Crystals that contain samarium and their calculated Debye temperature, elastic constant C44, elastic constant C12 and maximum zone-centre phonon frequency without LO shift

Below are calculated values of the Debye temperature, elastic constant C44, elastic constant C12 and maximum zone-centre phonon frequency without LO shift for 10 crystals that contain samarium, obtained with MACE-MPA-0 in MACE.

```
crystal    structure  elastic Debye temperature (K)  C44 (GPa)  C12 (GPa)  max. phonon at Γ, no LO shift (cm⁻¹)
LaSm            R-3m                          169.4       17.1       15.8                                    68
SmGd       NiAs type                          181.3       22.3       29.1                                    76
SmY        NiAs type                          211.0       23.6       25.1                                   112
SmFeNiSn2      I-4m2                          153.2        5.5       54.8                                   197
SmGa2FeNi      I-4m2                          226.6       20.6       42.0                                   220
SmTiSO2       P4/mmm                          403.9       24.8      158.9                                   419
SmCuBiO4        I4mm                          331.0       33.7      131.7                                   460
LaSmCuO4        I4mm                          389.2       36.1      127.4                                   482
SmYCuO4         I4mm                          412.7       27.6      140.6                                   521
PaBa2SmO6      Fm-3m                          366.1       48.8       67.7                                   738
```

The highest elastic constant C12 in the table belongs to SmTiSO2, at 158.9 GPa, while LaSm has the lowest, at 15.8 GPa. The Debye temperature tends to follow the elastic constant C12, being higher for most crystals whose elastic constant C12 is higher. SmFeNiSn2 and SmY run against this tendency. Although the elastic constant C12 of SmFeNiSn2 is higher, 54.8 GPa as against 25.1 GPa, its Debye temperature (153.2 K) is lower than that of SmY (211.0 K). The 5 crystals that contain oxygen have a mean elastic constant C12 of 125.3 GPa, compared with 33.4 GPa for the others.